# Crystals of two elements: computed maximum instantaneous d-shell moment and maximum lasting d-shell moment

We calculated the maximum instantaneous d-shell moment and maximum lasting d-shell moment of 15 crystals of two elements. The method was PBEsol+DMFT, and the program was w2dynamics. The results are in the table. The crystal structures had been relaxed with r2SCAN before these calculations. DMFT describes the paramagnet at 600 K.

```
crystal             max. instantaneous moment of a d shell (μB)  max. lasting moment of a d shell (μB)
FeNi3 (Cu3Au type)                                        2.775                                  2.565
CrRh3 (Cu3Au type)                                        2.826                                  1.977
TaV (CsCl type)                                           1.917                                  0.507
TiCu7 (P-6m2)                                             1.721                                  0.494
RuSi (Pnma)                                               1.436                                  0.117
MoC (rock salt)                                           1.734                                  0.108
RuGe (P2_13)                                              1.468                                  0.085
Nb2S5 (C2/c)                                              1.636                                  0.068
Al2Ni (P2_1/m)                                            0.963                                  0.045
RhPb (NiAs type)                                          1.143                                  0.044
NiSn (CsCl type)                                          0.928                                  0.041
In6Rh (P4/mmm)                                            1.122                                  0.039
Hf2Ni (I4/mcm)                                            1.043                                  0.034
RhSn (P2_13)                                              1.144                                  0.029
TiS2 (Pca2_1)                                             1.465                                  0.000
```

The largest maximum lasting d-shell moment belonged to FeNi3. It came to 2.565 μB. The smallest belonged to TiS2, at 0.000 μB. A larger maximum lasting d-shell moment generally went with a larger maximum instantaneous d-shell moment. This was a tendency, not a strict rule. An exception appeared with Al2Ni. Its maximum lasting d-shell moment of 0.045 μB exceeded the 0.000 μB of TiS2. Its maximum instantaneous d-shell moment of 0.963 μB was nonetheless smaller than that of TiS2, which was 1.465 μB. Likewise, RuSi did not follow the pattern when set against Nb2S5. Its maximum lasting d-shell moment was larger: 0.117 μB compared with 0.068 μB. Its maximum instantaneous d-shell moment was nevertheless smaller: 1.436 μB compared with 1.636 μB.